For 7 crystals that contain antimony, the table gives the volume per atom, formation energy and density as PET-OMat-S calculations in UPET yield them. The mean atomic mass in the table follows from the formula and not from the calculations.

| crystal | structure | volume per atom (Å³) | formation energy (eV/atom) | mean atomic mass (u) | density (g/cm³) |
|---|---|---|---|---|---|
| Ga3SbP2 | P3m1 | 23.747 | −0.255 | 65.48 | 4.579 |
| AlGa3Sb2As2 | P3m1 | 26.987 | −0.208 | 78.69 | 4.842 |
| AlGaInSbAs2 | Pmn2_1 | 27.694 | −0.236 | 80.52 | 4.828 |
| Ga6InSb7 | R3m | 30.930 | −0.127 | 98.96 | 5.313 |
| Al2Ga3Bi2Sb3 | R3m | 31.516 | −0.042 | 104.64 | 5.513 |
| La2CdNiSb4 | P-4m2 | 26.189 | −0.675 | 117.00 | 7.418 |
| LaInSb | I4_1md | 31.585 | −0.588 | 125.16 | 6.580 |

A higher density usually goes with a higher mean atomic mass, although the trend is not strict. AlGa3Sb2As2 and AlGaInSbAs2 run against this trend: AlGa3Sb2As2 has the higher density (4.842 g/cm³ against 4.828 g/cm³), yet its mean atomic mass is lower, 78.69 u against 80.52 u. A crystal's density is its mean atomic mass over its volume per atom. For masses in u and volumes in Å³, the factor 1.6605 converts this ratio to g/cm³. Of all entries, La2CdNiSb4 shows the highest density (7.418 g/cm³), while Ga3SbP2 shows the lowest (4.579 g/cm³). A mean density of 5.061 g/cm³ characterizes the 3 crystals that contain aluminium, while the remaining crystals average 5.973 g/cm³. Calculations like these do not establish that every crystal here can be made. Several exist only on paper.